**Overview of effective hole mass and minimum direct gap in crystals of space group P4mm**

Calculated with PBEsol in GPAW, the effective hole mass and minimum direct gap of 7 crystals of space group P4mm are collected in the table below. Structures used here come from an earlier relaxation with PBE. The mean atomic mass is not a calculated result but follows from the formula.

| crystal | hole mass (mₑ) | mean atomic mass (u) | minimum direct gap (eV) |
|---|---|---|---|
| Mg2TiSnO6 | 4.2 | 31.12 | 2.6 |
| Ti2SnPbO6 | 0.6 | 51.76 | 2.1 |
| ZrTiSn2O6 | 0.5 | 47.25 | 2.3 |
| YSc2GaN4 | 0.4 | 38.07 | 0.4 |
| BaSrTi2O6 | 1.3 | 41.67 | 2.4 |
| CaTi2PbO6 | 0.5 | 43.90 | 2.3 |
| ScAl2GaN4 | 0.3 | 28.08 | 0.7 |

Effective hole mass ranges from 0.3 mₑ for ScAl2GaN4 to 4.2 mₑ for Mg2TiSnO6. In most cases, the crystals whose minimum direct gap is larger also have a larger effective hole mass. Not every pair follows this. For ZrTiSn2O6, the minimum direct gap is larger than for Ti2SnPbO6 (2.3 eV against 2.1 eV), but the effective hole mass is smaller (0.5 mₑ against 0.6 mₑ). These results do not establish that all of the crystals can be made, and some exist only on paper.